Each row of the table is one of 9 crystals that contain cadmium. The columns hold maximum atomic spin moment and density. These were obtained from calculations with PBE in Quantum ESPRESSO.

```
crystal     structure  max. spin moment of an atom (μB)  density (g/cm³)
MnCdS2          P-3m1                              4.28            4.974
MnCdSe2         P-3m1                              4.33            6.115
MgCd2Co3O6         Cm                              2.42            5.404
CrCd2O4        I4/mmm                              1.53            6.793
CdNiS2           P3m1                              0.91            4.668
MnCd4S5          P3m1                              4.18            4.361
MnCdSe2         I-42d                              4.06            4.985
CdNiO2          Fd-3m                              1.53            7.414
CdCuO2            R3m                              0.33            6.092
```

The maximum atomic spin moment does not follow the density in any clear way here.